# Ionisation energy, minimum direct gap and electron affinity across films that contain antimony

Below are 9 films that contain antimony with their ionisation energy, minimum direct gap and electron affinity, calculated with HSEsol using VASP 6.6.1. The crystal structures were relaxed beforehand with PBE.

| crystal | crystal structure | film | ionisation energy (eV) | minimum direct gap (eV) | electron affinity (eV) |
|---|---|---|---|---|---|
| Al2SbAs(11-20) | P3m1 | 4.2 Å | 5.944 | 2.5 | 3.60 |
| AlInSbP(11-20) | P3m1 | 6.5 Å | 5.606 | 1.7 | 4.23 |
| GaIn2SbAs2(11-20) | P3m1 | 4.4 Å | 5.486 | 2.1 | 3.59 |
| In3SbP2(100) | I-4m2 | 8.8 Å | 5.164 | 1.2 | 3.94 |
| GaInSb2(11-20) | R3m | 9.1 Å | 5.007 | 1.3 | 3.86 |
| GeSnSb2Te5(010) | Cm | 12.4 Å | 4.868 | 0.8 | 4.08 |
| BiSb(010) | P2_1/m | 6.7 Å | 4.810 | 0.9 | 4.36 |
| Lu2Sc2BiSb2P(11-20) | – | 9 Å, P at the surface | 4.424 | 1.0 | 3.78 |
| Lu2Sc2BiSb2As(11-20) | – | 9 Å, As at the surface | 4.381 | 1.0 | 3.84 |

Of all entries, Al2SbAs(11-20) has the highest ionisation energy (5.944 eV) and Lu2Sc2BiSb2As(11-20) the lowest ionisation energy (4.381 eV). There is a clear tendency here. Where the ionisation energy is higher, the minimum direct gap is usually larger too. GeSnSb2Te5(010) and Lu2Sc2BiSb2As(11-20) go against this. GeSnSb2Te5(010) has the higher ionisation energy (4.868 eV against 4.381 eV), yet its minimum direct gap is smaller (0.8 eV against 1.0 eV).